## Films that contain nitrogen: band gap, electron affinity and ionisation energy

The band gap, electron affinity and ionisation energy of 8 films that contain nitrogen follow. They were calculated with VASP, using PBE+D3. The atomic positions and cells were relaxed with PBE before this step.

```
crystal            crystal structure    film  band gap (eV)  electron affinity (eV)  ionisation energy (eV)
AlGaIn3As3N2(010)                 Cm   7.8 Å           0.72                    4.29                     5.0
Si2GeN4(010)                  P2_1/m   4.5 Å           0.57                    5.37                     5.9
Sn3N4(0001)                   P6_3/m   6.9 Å           0.25                    5.55                     5.8
ZnSiN2(11-20)                    R3m   9.3 Å           1.13                    4.27                     5.4
MgGeN2(11-20)                   P3m1   4.9 Å           0.81                    4.42                     5.2
Si3N4(0001)                   P6_3/m   7.3 Å           1.85                    3.91                     5.8
InAlN2(11-20)                   P3m1  10.0 Å           0.98                    4.30                     5.3
SiGeN2O(010)                      Cm   9.0 Å           1.83                    4.69                     6.5
```

There is a negative tendency. Where the band gap is larger, the electron affinity is mostly smaller. An exception: SiGeN2O(010) has a larger band gap than AlGaIn3As3N2(010) (1.83 eV against 0.72 eV). Its electron affinity is larger all the same (4.69 eV against 4.29 eV). The electron affinity ranges from 3.91 eV for Si3N4(0001) to 5.55 eV for Sn3N4(0001).